Outward shift of the neighbours and defect formation energy of silicon vacancies in crystals that contain silicon

Below, the table shows the outward shift of the neighbours and defect formation energy of 19 silicon vacancies in crystals that contain silicon, as we calculate them with r2SCAN in GPAW.

| crystal | crystal structure | defect | mean outward shift of neighbours (Å) | defect formation energy (eV) |
|---|---|---|---|---|
| SiO2 | P2_13 | Si vacancy (site 1 of 2), cell of 23 atoms | 0.17 | 16.58 |
| Si3GeO8 | C2 | Si vacancy (site 1 of 2), cell of 23 atoms | -0.25 | 15.78 |
| Si5GeN8 | Pm | Si vacancy (site 3 of 5), cell of 27 atoms | 0.13 | 11.87 |
| Si | Cmcm | Si vacancy (site 1 of 3), cell of 35 atoms | -0.10 | 3.81 |
| Si15Ge | Amm2 | Si vacancy (site 7 of 8), cell of 31 atoms | -0.10 | 3.74 |
| Si7Ge3 | C2 | Si vacancy (site 3 of 4), cell of 29 atoms | -0.19 | 3.72 |
| Si5Ge3 | Cmm2 | Si vacancy (site 3 of 3), cell of 31 atoms | -0.24 | 3.52 |
| Si3Ge | Pm | Si vacancy (site 9 of 9), cell of 23 atoms | -0.05 | 3.27 |
| Si5Ge7 | R3 | Si vacancy (site 3 of 5), cell of 23 atoms | -0.25 | 3.22 |
| Si4Ge3 | Cm | Si vacancy (site 2 of 8), cell of 27 atoms | -0.16 | 3.07 |
| SiGe | P-6m2 | Si vacancy, cell of 35 atoms | -0.17 | 3.04 |
| SiP2 | Pa-3 | Si vacancy, cell of 23 atoms | -0.06 | 3.00 |
| Si7Sn | P-43m | Si vacancy (next to 4 Si), cell of 31 atoms | -0.25 | 2.98 |
| SiGe2 | C2/m | Si vacancy (next to 4 Ge), cell of 23 atoms | -0.12 | 2.59 |
| Si5GeSn2 | P-42m | Si vacancy (next to 1 Ge, 1 Si and 2 Sn), cell of 31 atoms | -0.17 | 2.29 |
| RhSi | P2_13 | Si vacancy, cell of 31 atoms | 0.04 | 1.79 |
| FePdSi4 | R-3m | Si vacancy (7-fold site), cell of 23 atoms | 0.01 | 1.34 |
| SrSi2 | P4_132 | Si vacancy, cell of 23 atoms | -0.01 | 0.47 |
| Si4GeC3 | Amm2 | Si vacancy (next to 3 C), cell of 31 atoms | 0.08 | -0.60 |

The outward shift of the neighbours does not follow the defect formation energy in any clear way here. The defect formation energy is almost the same for the Si vacancy in Si3Ge (3.27 eV) and the Si vacancy in Si5Ge7 (3.22 eV). Their outward shifts of the neighbours, -0.05 Å and -0.25 Å, are clearly different.

Each defect is neutral, and its energy refers to exchange of atoms with the pure elements.